## Computed linear thermal expansion coefficient at 300 K, volume per atom, shear modulus and Debye temperature for a set of crystals that contain sulfur

For 12 crystals that contain sulfur I computed the linear thermal expansion coefficient at 300 K, volume per atom, shear modulus and Debye temperature with PET-OMAD-S in UPET 0.3.1. The table gives the results.

| crystal | structure | linear thermal expansion at 300 K (×10⁻⁶/K) | volume per atom (Å³) | shear modulus (GPa) | elastic Debye temperature (K) |
|---|---|---|---|---|---|
| ReTeS | F-43m | -1 | 21.092 | 39 | 250 |
| CdHg2S3 | I-4m2 | 2 | 25.117 | 15 | 172 |
| ZnS | P6_3mc | 7 | 19.226 | 34 | 354 |
| ZrS | WC type | 7 | 17.263 | 95 | 510 |
| Zn4Se3S | P-43m | 7 | 21.543 | 29 | 286 |
| NaTiS2 | R-3m | 16 | 17.538 | 39 | 444 |
| Cd3SnS4 | P4/mmm | 18 | 20.594 | 31 | 280 |
| CaPb3S4 | Pm-3m | 19 | 25.021 | 28 | 235 |
| SrPb3S4 | Pm-3m | 21 | 25.959 | 27 | 226 |
| Pb4SeS3 | Pm-3m | 26 | 26.430 | 25 | 197 |
| K4Li4Se3S | I4mm | 28 | 23.090 | 16 | 280 |
| K4Li4Te3S | I4mm | 28 | 27.228 | 13 | 228 |

Broadly, the volume per atom falls as the Debye temperature rises across the table, though not in every case. An exception to this tendency: K4Li4Te3S has a Debye temperature of 228 K, above the 172 K of CdHg2S3, but its volume per atom (27.228 Å³) is larger than that of CdHg2S3 (25.117 Å³).